Calculated volume per atom, formation energy, band gap and density of crystals of space group R-3m

The table lists the volume per atom, formation energy, band gap and density of 11 crystals of space group R-3m, calculated with LDA in GPAW.

| crystal | volume per atom (Å³) | formation energy (eV/atom) | band gap (eV) | density (g/cm³) |
|---|---|---|---|---|
| NaBiTe2 | 30.7 | −0.5173 | 1.00 | 6.6 |
| RbLuSe2 | 27.3 | −1.7210 | 1.58 | 6.4 |
| CsLuS2 | 25.8 | −1.9683 | 1.63 | 6.0 |
| Ca2AsCl | 24.4 | −1.7860 | 0.99 | 3.2 |
| ZnPbSe2 | 22.2 | −0.4318 | 0.00 | 8.1 |
| ZrCl | 21.1 | −1.5202 | 0.00 | 5.0 |
| As3P | 19.4 | 0.0216 | 0.00 | 5.5 |
| Hf2NiRuSi2 | 16.6 | −0.3989 | 0.00 | 9.6 |
| Li5Zn2 | 14.7 | −0.1076 | 0.00 | 2.7 |
| Mn2Co4GeSb | 11.8 | −0.0923 | 0.00 | 9.5 |
| TiAl2B6 | 8.2 | −0.3595 | 0.00 | 3.7 |

The volume per atom is largest for NaBiTe2 and smallest for TiAl2B6, with values of 30.7 Å³ and 8.2 Å³. The band gap and the volume per atom tend to rise together: where the band gap is larger, the volume per atom is usually larger. CsLuS2 goes against this tendency. Its band gap is larger than that of NaBiTe2 (1.63 eV against 1.00 eV), yet its volume per atom is smaller (25.8 Å³ against 30.7 Å³).